Using the unnamed code at the r2SCAN+SOC level, we computed the work function and density of states near the Fermi level of 8 films that contain ruthenium. The table collects these results. The crystal structures had been relaxed with PBEsol before these calculations.

| crystal | crystal structure | film | work function (eV) | DOS within 0.2 eV of the Fermi level (states/eV per atom) |
|---|---|---|---|---|
| RuW(11-20) | R-3m | 5.5 Å | 4.405 | 1.05 |
| SrRu2As2(100) | I4/mmm | 8.3 Å | 4.006 | 0.76 |
| YRu2P2(100) | I4/mmm | 4.0 Å | 4.317 | 0.67 |
| Ta2RuW(110) | P4/mmm | 11.2 Å | 4.728 | 0.66 |
| TiAlRu2(110) | Heusler | 8.5 Å | 4.601 | 0.63 |
| ZnPdRuPb(110) | P4mm | 11.4 Å | 4.415 | 0.53 |
| Ru2W2SeO7(010) | – | 14 Å, Se at the surface | 4.778 | 0.40 |
| RuWO4(010) | – | 14 Å, O at the surface | 5.353 | 0.37 |

In most cases, the crystal with the larger work function has the lower density of states near the Fermi level. Ta2RuW(110) and ZnPdRuPb(110) go against this. The work function is larger for Ta2RuW(110) (4.728 eV) than for ZnPdRuPb(110) (4.415 eV), whereas the density of states near the Fermi level of Ta2RuW(110), 0.66 states/eV per atom, is higher than that of ZnPdRuPb(110), 0.53 states/eV per atom. Although RuW(11-20) and ZnPdRuPb(110) agree closely in work function (4.405 eV and 4.415 eV), the density of states near the Fermi level of RuW(11-20) is 1.05 states/eV per atom and that of ZnPdRuPb(110) is 0.53 states/eV per atom. The density of states near the Fermi level ranges from 0.37 states/eV per atom for RuWO4(010) to 1.05 states/eV per atom for RuW(11-20).